This page collects calculated distance to the site's neighbours and change in volume per atom for 10 point defects in crystals that contain silicon. The calculations were carried out in VASP 6.6.1 at the PBEsol level.

| crystal | crystal structure | defect | mean distance to neighbours (Å) | change in volume (%) |
|---|---|---|---|---|
| SiGe3O8 | C2/m | 16.7% Bi | 2.1254 | 7.40 |
| Si4PbC5 | P3m1 | 20% B | 2.0144 | 3.91 |
| NiRuSi2 | P2_1 | Zn-doped, cell of 32 atoms | 2.6471 | 0.66 |
| BaMg4Si3 | P4/mmm | 16.7% Ge | 2.4783 | 0.55 |
| Si6SnC7 | R3m | 4.76% B | 2.0458 | 0.49 |
| CoSi | R3 | 25% Fe, +1.6% biaxial strain in the (111) plane | 2.5280 | 0.14 |
| SiGe5Sn2 | P3m1 | 12.5% In | 2.5610 | -0.12 |
| SiC | wurtzite | N-doped, −0.75% biaxial strain in the (0001) plane, cell of 36 atoms | 1.9016 | -0.20 |
| Si5Sn3 | Amm2 | In-doped, cell of 32 atoms | 2.6362 | -0.45 |
| TiSi2C3 | P6_3mc | 16.7% N | 1.9264 | -1.46 |

The largest distance to the site's neighbours in the table is found for Zn-doped NiRuSi2 (2.6471 Å), the smallest for N-doped SiC (1.9016 Å). Between distance to the site's neighbours and change in volume per atom, no clear connection can be made out for these crystals.